For 10 films with (111) faces, the work function and density of states near the Fermi level were calculated with PBE using GPAW 26.7.0. The results are given below. Structural relaxation preceded these calculations and was carried out with PBEsol.

```
crystal	crystal structure	film	work function (eV)	DOS within 0.2 eV of the Fermi level (states/eV per atom)
V2Co3Si4(111)	–	9 Å, V at the surface	3.323	0.5
Sc5Ga6In9(111)	–	13 Å, Ga at the surface	3.993	0.5
Ni3Mo2Si4(111)	–	9 Å, Mo at the surface	3.999	0.6
HfAl3(111)	Cu3Au type	11.7 Å	4.385	0.3
Ag(111)	fcc	16.4 Å	4.430	0.3
NiSi2(111)	fluorite	6.2 Å	4.492	0.4
Cu3Au(111)	Cu3Au type	6.4 Å	4.545	0.4
Au(111)	fcc	9.4 Å	4.893	0.2
Fe3Pt(111)	–	11 Å, Fe at the surface	4.945	1.2
Pd(111)	fcc	4.5 Å	5.223	2.3
```

Of the crystals listed, Pd(111) has the largest work function (5.223 eV) and V2Co3Si4(111) the smallest work function (3.323 eV). The work function and the density of states near the Fermi level show no clear relation in this table. Au(111) and Fe3Pt(111) match closely in work function (4.893 eV, 4.945 eV) but not in density of states near the Fermi level (0.2 states/eV per atom, 1.2 states/eV per atom). Crystals that contain silicon, 3 in number, average a work function of 3.938 eV. The rest average 4.631 eV.